Estimated Vickers hardness, maximum zone-centre phonon frequency without LO shift, elastic constant C33 and minimum optical phonon frequency computed for crystals of four elements

The table below gives the estimated Vickers hardness, maximum zone-centre phonon frequency without LO shift, elastic constant C33 and minimum optical phonon frequency of 8 crystals of four elements. All values come from GFN1-xTB calculations carried out in tblite.

```
crystal      structure  estimated Vickers hardness (GPa)  max. phonon at Γ, no LO shift (cm⁻¹)  C33 (GPa)  min. optical phonon at Γ (cm⁻¹)
Ga6SbAs2P3        P3m1                               4.4                                340.86      133.2                               27
Al3GaIn2P6        P3m1                               4.8                                396.49      144.3                               35
Al3GaInP5          R3m                               5.2                                405.55      136.1                               45
AlGa7Sb2As6         R3                               4.5                                330.53      106.3                               51
Al4SbAsP2        P-42m                               3.6                                391.98       84.7                               51
Ga4SbAsP2        I-42m                               4.8                                304.26       91.0                               63
B4SbAs2P           R3m                              17.3                                763.32      336.5                               82
B5SbAs2P2        I-4m2                              17.8                                754.58      275.4                               97
```

B4SbAs2P shows the highest elastic constant C33 in the table (336.5 GPa), while Al4SbAsP2 shows the lowest (84.7 GPa). On the whole, the maximum zone-centre phonon frequency without LO shift grows with the elastic constant C33, although the trend admits exceptions. One exception concerns AlGa7Sb2As6 and Al4SbAsP2: AlGa7Sb2As6 has the higher elastic constant C33, 106.3 GPa compared with 84.7 GPa, but its maximum zone-centre phonon frequency without LO shift, 330.53 cm⁻¹, is lower than the 391.98 cm⁻¹ of Al4SbAsP2. A mean elastic constant C33 of 122.2 GPa characterizes the 5 crystals that contain gallium, compared with 232.2 GPa for the others.

These calculations leave open whether each of the crystals can actually be made, and some are known only on paper.